The table below lists the formation energy, effective hole mass and mean nearest-neighbour distance of 7 crystals of space group C2/m, all calculated with PBEsol in GPAW 26.7.0.

\begin{tabular}{lrrr}
\hline
crystal & formation energy (eV/atom) & hole mass (mₑ) & mean nearest-neighbour distance (Å) \\
\hline
MgTiO3 & -2.939 & 2.5 & 1.855 \\
In2Ge2O7 & -1.672 & 1.2 & 1.836 \\
Sr2MgB2Se6 & -0.927 & 0.5 & 2.221 \\
Cs2GeSe3 & -0.899 & 1.4 & 2.748 \\
SrCaMg4Sb4 & -0.741 & 0.2 & 2.925 \\
K4AgAuSb2 & -0.434 & 1.3 & 3.093 \\
BiS2 & -0.333 & 0.3 & 2.458 \\
\hline
\end{tabular}

A larger mean nearest-neighbour distance generally goes along with a higher formation energy in this set. Not every pair follows this pattern. Although SrCaMg4Sb4 has a larger mean nearest-neighbour distance than BiS2, 2.925 Å versus 2.458 Å, its formation energy of -0.741 eV/atom is lower than that of BiS2, which is -0.333 eV/atom. A similar mean nearest-neighbour distance does not guarantee a similar formation energy. For MgTiO3 and In2Ge2O7, the mean nearest-neighbour distances are 1.855 Å and 1.836 Å, while the formation energies are -2.939 eV/atom and -1.672 eV/atom. The mean nearest-neighbour distance ranges from 1.836 Å for In2Ge2O7 to 3.093 Å for K4AgAuSb2.